Listed below are 7 zirconium-doped crystals together with their change in volume per atom, distance to the site's neighbours and maximum gap near the Fermi level, each obtained from a PBE calculation in VASP 6.6.1.

| crystal | crystal structure | defect | change in volume (%) | mean distance to neighbours (Å) | max. gap near the Fermi level (eV) |
|---|---|---|---|---|---|
| Al2O3 | C2/m | Zr-doped, cell of 30 atoms | 3.3 | 2.05 | 3.6 |
| BaTiO3 | Amm2 | Zr-doped, +0.5% biaxial strain in the (001) plane, cell of 30 atoms | 0.6 | 2.07 | 2.4 |
| ScAlN2 | P3m1 | Zr-doped, cell of 36 atoms | 0.7 | 2.07 | 3.0 |
| BaSrTi2O6 | Imm2 | Zr-doped, cell of 40 atoms | 2.2 | 2.09 | 2.4 |
| Sc2GaN3 | P-3m1 | Zr-doped, cell of 24 atoms | 0.5 | 2.24 | 0.7 |
| Y2Sc3In2N7 | Imm2 | Zr-doped, cell of 28 atoms | -0.6 | 2.28 | 0.8 |
| ScAlSb2 | R3m | Zr-doped, cell of 28 atoms | -0.2 | 2.83 | 0.8 |

In terms of maximum gap near the Fermi level, Zr-doped Al2O3 (3.6 eV) and Zr-doped Sc2GaN3 (0.7 eV) mark the two ends of the range. Crystals with a larger distance to the site's neighbours tend, on the whole, to have a smaller maximum gap near the Fermi level. Zr-doped ScAlSb2 and Zr-doped Sc2GaN3 illustrate an exception: the distance to the site's neighbours of Zr-doped ScAlSb2 (2.83 Å) is larger than that of Zr-doped Sc2GaN3 (2.24 Å), but the maximum gap near the Fermi level of Zr-doped ScAlSb2 (0.8 eV) is larger than that of Zr-doped Sc2GaN3 (0.7 eV). Zr-doped Al2O3 and Zr-doped BaTiO3 are practically level in distance to the site's neighbours, with 2.05 Å and 2.07 Å, yet their maximum gap near the Fermi level differs clearly, being 3.6 eV for the former and 2.4 eV for the latter.